### Table of mean nearest-neighbour distance and density for crystals that contain silver

This table lists the mean nearest-neighbour distance and density of 11 crystals that contain silver, calculated with LDA in GPAW. No calculation is needed for the mean atomic mass, since the formula fixes it.

| crystal | structure | mean nearest-neighbour distance (Å) | mean atomic mass (u) | density (g/cm³) |
|---|---|---|---|---|
| Cu3Ag3Pb2 | Pmm2 | 2.66 | 116.08 | 11.474 |
| In2CuAgTe4 | I-4 | 2.61 | 113.93 | 6.312 |
| MgAgBi | half-Heusler | 2.84 | 113.72 | 8.069 |
| InAg | P-3m1 | 2.83 | 111.34 | 9.448 |
| Li2AgBi | Heusler | 2.82 | 82.68 | 7.952 |
| Mg2NiAgSb2 | P-4m2 | 2.62 | 76.45 | 6.518 |
| Mg4Ni3AgSb4 | P-43m | 2.59 | 72.35 | 6.523 |
| Ti2Ag | I4/mmm | 2.78 | 67.87 | 7.045 |
| AlAg | P-3m1 | 2.70 | 67.43 | 7.070 |
| AlAg | R-3m | 2.74 | 67.43 | 7.126 |
| CuAgF4 | P2_1/c | 1.89 | 41.23 | 5.970 |

Among these, Cu3Ag3Pb2 has the highest density (11.474 g/cm³) and CuAgF4 has the lowest density (5.970 g/cm³). In most cases, the crystals with a larger mean nearest-neighbour distance also show a higher density. Li2AgBi doesn't follow this tendency: its mean nearest-neighbour distance is larger than that of Cu3Ag3Pb2 (2.82 Å against 2.66 Å), yet its density is lower (7.952 g/cm³ against 11.474 g/cm³).